**Computed minimum direct gap, density and volume per atom for crystals of space group I-4**

Calculated with PBE in VASP 6.6.1, the minimum direct gap, density and volume per atom of 10 crystals of space group I-4 are summarized in the following table. With PBE, calculated volumes tend to be slightly too large, and the densities correspondingly slightly too low.

```
crystal,minimum direct gap (eV),density (g/cm³),volume per atom (Å³)
HfTiGe2O8,2.59,6.75,10.25
TaNbAl2O8,3.07,6.40,9.85
KIn2AgSe4,0.58,4.46,32.21
Al2CuAgS4,1.59,3.64,20.14
SrCaTiSnO6,2.85,5.14,12.60
AlGaAg2S4,1.40,4.19,21.85
YMg4NbO8,3.16,3.33,14.52
LiYZrHfO6,3.96,5.90,12.99
AlGaCu2S4,1.13,3.85,18.98
AlGaAu2S4,0.30,5.97,21.51
```

LiYZrHfO6 shows the largest minimum direct gap in the set, 3.96 eV, and AlGaAu2S4 the smallest, 0.30 eV. Across the table, minimum direct gap and volume per atom broadly move in opposite directions.

One departure from this trend involves YMg4NbO8 and HfTiGe2O8: although the minimum direct gap of YMg4NbO8 is larger (3.16 eV versus 2.59 eV), its volume per atom, 14.52 Å³, is larger than that of HfTiGe2O8, 10.25 Å³. Moving down the group in the series AlGaCu2S4 1.13 eV, AlGaAg2S4 1.40 eV, AlGaAu2S4 0.30 eV, the minimum direct gap does not change monotonically.